The mean nearest-neighbour distance, work function and surface energy shown for these 9 films with (0001) faces come from PBEsol calculations run in VASP 6.6.1.

| crystal | crystal structure | film | mean nearest-neighbour distance (Å) | work function (eV) | surface energy (J/m²) |
|---|---|---|---|---|---|
| Te(0001) | P3_221 | 8.0 Å | 2.90 | 4.96 | 0.7 |
| Zr3C2(0001) | R-3c | 10.7 Å | 2.25 | 4.38 | 1.2 |
| Sc(0001) | hcp | 20.3 Å | 3.14 | 3.54 | 1.4 |
| Cu(0001) | hcp | 4.1 Å | 2.51 | 4.85 | 1.6 |
| Ni3Sn(0001) | P6_3/mmc | 10.5 Å | 2.51 | 4.81 | 1.7 |
| Zr(0001) | hcp | 5.2 Å | 2.92 | 4.14 | 1.7 |
| TiNiO3(0001) | R-3 | 4.5 Å | 1.81 | 2.22 | 2.0 |
| Ti(0001) | P6/mmm | 7.5 Å | 2.67 | 3.79 | 2.7 |
| Ru(0001) | hcp | 17.0 Å | 2.60 | 5.13 | 3.0 |

The work function ranges from 2.22 eV for TiNiO3(0001) to 5.13 eV for Ru(0001). Across these crystals, the work function gives no clear guide to the surface energy.